This page collects the calculated Debye temperature, basal-plane thermal expansion coefficient at 300 K and elastic constant C11 of 8 crystals of space group P-3m1, obtained with PET-OMAD-S in UPET.

| crystal | elastic Debye temperature (K) | basal-plane thermal expansion coefficient at 300 K (×10⁻⁶/K) | C11 (GPa) |
|---|---|---|---|
| Hf2TiC3 | 579.3 | 6 | 449.1 |
| IrRu | 453.5 | 7 | 634.6 |
| TaMoC2 | 627.1 | 8 | 532.4 |
| AgPt | 259.4 | 10 | 310.5 |
| SrZn2N2 | 507.6 | 10 | 222.2 |
| CaMg2Sb2 | 281.3 | 11 | 78.4 |
| MgPb2S3 | 282.1 | 46 | 99.3 |
| MgPb2Se3 | 217.2 | 58 | 77.9 |

The elastic constant C11 ranges from 77.9 GPa for MgPb2Se3 to 634.6 GPa for IrRu. On the whole, the elastic constant C11 is lower where the basal-plane thermal expansion coefficient at 300 K is larger. Not all crystals follow this. IrRu has a larger basal-plane thermal expansion coefficient at 300 K than Hf2TiC3 (7 ×10⁻⁶/K against 6 ×10⁻⁶/K) but a higher elastic constant C11 (634.6 GPa against 449.1 GPa). The elastic constant C11 averages 85.2 GPa among the 3 crystals that contain magnesium and 429.8 GPa among the rest.